## Calculated formation energy and net spin moment per atom for crystals of space group R-3m

Below are formation energy and net spin moment per atom of 6 crystals of space group R-3m. They come from PBEsol calculations run in Quantum ESPRESSO.

| crystal | formation energy (eV/atom) | net moment per atom (μB) |
|---|---|---|
| Ta4CrC5 | -0.5253 | 0.177 |
| Ni3Ag2SbO8 | -0.7560 | 0.214 |
| VMn3Ag2O8 | -1.4488 | 0.756 |
| Zr2FePd3 | -0.4308 | 0.273 |
| Co3Pd2 | 0.0992 | 1.209 |
| Ti2VMn4W | -0.2989 | 0.047 |

The formation energy and the net spin moment per atom show no clear relation in this table.